I ran 10 point defects in crystals that contain cadmium through the unnamed code at the PBEsol level. The table gives their change in volume per atom, maximum gap near the Fermi level and distance to the site's neighbours.

```
crystal     crystal structure                      defect  change in volume (%)  max. gap near the Fermi level (eV)  mean distance to neighbours (Å)
MgZnCd2S4                  Pm                    6.25% Cl                 1.798                               1.601                           2.6594
ZnCd5S6                  P3m1  Se-doped, cell of 36 atoms                 0.750                               1.064                           2.5533
SrCd2AsP                 P4mm  Au-doped, cell of 30 atoms                -0.758                               0.817                           3.0685
Zn2CdHgS4                P3m1  Cu-doped, cell of 32 atoms                -1.071                               0.680                           2.3016
Cd3Se2S                    Cm                      25% Br                 4.646                               0.585                           2.8422
MnCd3Te4                 Pmm2  Sb-doped, cell of 32 atoms                -0.512                               0.556                           2.7223
ZnCd3Te2S2               Cmm2  Cu-doped, cell of 32 atoms                -0.963                               0.427                           2.4261
CdGeP2                  I-42d  Br-doped, cell of 32 atoms                 1.816                               0.366                           2.7755
Cd2SeS                  P-4m2  Sb-doped, cell of 32 atoms                 1.168                               0.316                           2.7201
CdCu2SiTe4              I-42m  Sb-doped, cell of 32 atoms                -0.114                               0.276                           2.5869
```

Change in volume per atom and maximum gap near the Fermi level don't seem related here. Neither one tells you much about the other. A similar change in volume per atom doesn't mean a similar maximum gap near the Fermi level. MgZnCd2S4 with 6.25% Cl has 1.798 % and Br-doped CdGeP2 has 1.816 %, yet their maximum gaps near the Fermi level are 1.601 eV and 0.366 eV.

For maximum gap near the Fermi level, MgZnCd2S4 with 6.25% Cl is at the top with 1.601 eV. Sb-doped CdCu2SiTe4 is at the bottom with 0.276 eV. The 4 crystals that contain zinc have a mean maximum gap near the Fermi level of 0.943 eV. The others average 0.486 eV.